Calculations with MACE-MPA-0 in MACE gave the Debye temperature and shear modulus of 14 crystals of three elements. These values are collected in the table.

```
crystal                    elastic Debye temperature (K)  shear modulus (GPa)
Sc2GaN3 (P-3m1)                                      706                114.7
NbVNi6 (C2/m)                                        491                 98.1
LuGaO3 (cubic perovskite)                            478                 90.5
Ti2Co3Ag (R-3m)                                      364                 51.5
Nb6AlIn (Pm-3)                                       358                 64.3
In3BiO6 (R3)                                         355                 50.5
NaInO (P4/mmm)                                       353                 37.9
AlAgO2 (I-42d)                                       297                 22.8
ZrHf5O2 (C2)                                         291                 62.0
HfTa3C2 (P6_3/mmc)                                   279                 58.3
LuInO3 (P3m1)                                        263                 29.2
Cu3SbS4 (P-43m)                                      248                 18.4
Sc3Mn3Sn2 (P-6m2)                                    244                 22.4
CdCu5O6 (P3m1)                                       230                 14.5
```

For Sc2GaN3, the shear modulus is 114.7 GPa. No other crystal here reaches that. At the other end stands CdCu5O6, with 14.5 GPa. Crystals with a higher Debye temperature mostly have a higher shear modulus as well. Check In3BiO6 and ZrHf5O2 for yourself. In3BiO6 has the higher Debye temperature (355 K, against 291 K for ZrHf5O2), yet its shear modulus (50.5 GPa) is lower than that of ZrHf5O2 (62.0 GPa).